Crystals that contain magnesium: band gaps

For 8 crystals that contain magnesium, we calculated the band gaps with HSE06 in VASP 6.6.1, and the results are listed in the table. Before these calculations, the structures had been relaxed with PBEsol, which is not the method used for the values here. The mean atomic mass in the table is not a calculated result. It follows directly from the chemical formula.

<table>
<tr><th>crystal</th><th>structure</th><th>mean atomic mass (u)</th><th>band gap (eV)</th></tr>
<tr><td>MgF2</td><td>Pa-3</td><td>21</td><td>9.3</td></tr>
<tr><td>MgZnAl2Ga2O8</td><td>Imm2</td><td>29</td><td>5.4</td></tr>
<tr><td>Mg2TiSnO6</td><td>R3</td><td>31</td><td>4.8</td></tr>
<tr><td>SrMgFeH6</td><td>F-43m</td><td>19</td><td>4.0</td></tr>
<tr><td>Mg3Be2Se4S</td><td>I-4m2</td><td>44</td><td>3.7</td></tr>
<tr><td>MgZnO2</td><td>P4/mmm</td><td>30</td><td>3.4</td></tr>
<tr><td>MgZnCdO3</td><td>P-3m1</td><td>42</td><td>2.6</td></tr>
<tr><td>MgCu2SeS2</td><td>I-4m2</td><td>49</td><td>0.0</td></tr>
</table>

A larger band gap usually goes with a lower mean atomic mass in this table. This is a tendency, and it has exceptions. MgZnAl2Ga2O8 and SrMgFeH6 run against this: MgZnAl2Ga2O8 has the larger band gap (5.4 eV against 4.0 eV), yet its mean atomic mass is higher (29 u against 19 u). The band gap runs from 0.0 eV for MgCu2SeS2 up to 9.3 eV for MgF2.

A word of caution: whether all of these crystals can be made is not something these calculations reveal. Some exist only on paper.